## Worked example: formation energy, shear modulus and Poisson's ratio of crystals that contain nitrogen

All the values in the table below come from calculations, not measurements: PET-OMAD-S in UPET was used to work out the formation energy, shear modulus and Poisson's ratio of 9 crystals that contain nitrogen.

| crystal | formation energy (eV/atom) | shear modulus (GPa) | Poisson's ratio |
|---|---|---|---|
| ZrTiVN3 (I4mm) | −1.6254 | 136 | 0.2724 |
| HfW2N3 (P-3m1) | −0.5978 | 122 | 0.3453 |
| Zn4PC4N7 (P1) | −0.0128 | 19 | 0.3683 |
| Ta3NbN4 (C2) | −1.2943 | 195 | 0.2390 |
| TiSnN2 (Ima2) | −0.7804 | 41 | 0.3134 |
| Al2InSbN2 (I-4m2) | −0.2323 | 31 | 0.3661 |
| Ti3CN2 (C2/m) | −1.6678 | 184 | 0.2250 |
| Mg2Be4PN3 (Cm) | −0.8142 | 82 | 0.2379 |
| Al2PN (P-4m2) | −0.7615 | 66 | 0.2719 |

The formation energy and the Poisson's ratio tend to rise together in this table, although not without exception. Not every pair follows this. The Poisson's ratio of Mg2Be4PN3 (0.2379) is lower than that of ZrTiVN3 (0.2724), even though Mg2Be4PN3 has a higher formation energy, −0.8142 eV/atom against −1.6254 eV/atom. The highest formation energy in this table is that of Zn4PC4N7, −0.0128 eV/atom, while the lowest is that of Ti3CN2, −1.6678 eV/atom. Whether every one of these crystals can be made is not something these calculations reveal, and some exist only on paper.